## Calculated band gaps for crystals that contain oxygen

This file holds band gaps for 11 crystals that contain oxygen. The values come from WC calculations run in PySCF 2.15.1. The crystal structures were relaxed with PBEsol before these calculations. The mean atomic mass is not a calculated result. It follows from the formula.

| crystal | structure | band gap (eV) | mean atomic mass (u) |
|---|---|---|---|
| CuO | rock salt | 0.000 | 39.8 |
| Cu2O | Pn-3m | 0.442 | 47.7 |
| TiSnO3 | cubic perovskite | 0.916 | 42.9 |
| GeO2 | P4_2/mnm | 1.455 | 34.9 |
| SrTiO3 | P4mm | 1.795 | 36.7 |
| TiO2 | I4_1/amd | 2.045 | 26.6 |
| SnO2 | P2_13 | 2.180 | 50.2 |
| Gd2O3 | P-3m1 | 3.648 | 72.5 |
| SrHfO3 | R3m | 3.771 | 62.8 |
| HfO2 | P4_2/mnm | 3.869 | 70.2 |
| SiO2 | P6_222 | 6.217 | 20.0 |

In this table, the band gap says little about the mean atomic mass.